In this section I turn to 10 crystals that contain silver. Their band gap, density, maximum zone-centre phonon frequency without LO shift and volume per atom, as listed below, come from calculations with PBEsol that I carried out in VASP 6.6.1.

```
crystal             structure  band gap (eV)  density (g/cm³)  max. phonon at Γ, no LO shift (cm⁻¹)  volume per atom (Å³)
KCuAgI3                  Pmm2          1.523             5.05                                   145                 32.39
BaAgSeF                P4/nmm          1.279             6.64                                   263                 21.45
AgHS                   Pmc2_1          1.034             4.74                                  2475                 16.45
CaLiAgS2                I-4m2          0.668             3.39                                   388                 21.43
CdCuAgSiSe4               I-4          0.248             5.56                                   395                 23.43
Ag8SO3                  P-42m          0.245             6.89                                   562                 18.93
AgWO3        cubic perovskite          0.000             9.54                                   640                 11.82
SrAg2Sn2               I4/mmm          0.000             7.22                                   174                 24.87
InAgHg2Te4              I-42m          0.000             6.97                                   161                 33.80
AgW3                    Fm-3m          0.000            17.17                                   167                 15.94
```

The highest maximum zone-centre phonon frequency without LO shift in the table belongs to AgHS and the lowest to KCuAgI3. By and large, volume per atom and maximum zone-centre phonon frequency without LO shift run against each other in this table.

Consider CdCuAgSiSe4 and AgW3. The volume per atom is 23.43 Å³ for CdCuAgSiSe4 and 15.94 Å³ for AgW3, so CdCuAgSiSe4 has the larger volume per atom. Its maximum zone-centre phonon frequency without LO shift, however, is higher: 395 cm⁻¹, as against 167 cm⁻¹. Among the crystals that contain sulfur, of which there are 3, the maximum zone-centre phonon frequency without LO shift averages 1142 cm⁻¹, while among the rest it averages 278 cm⁻¹.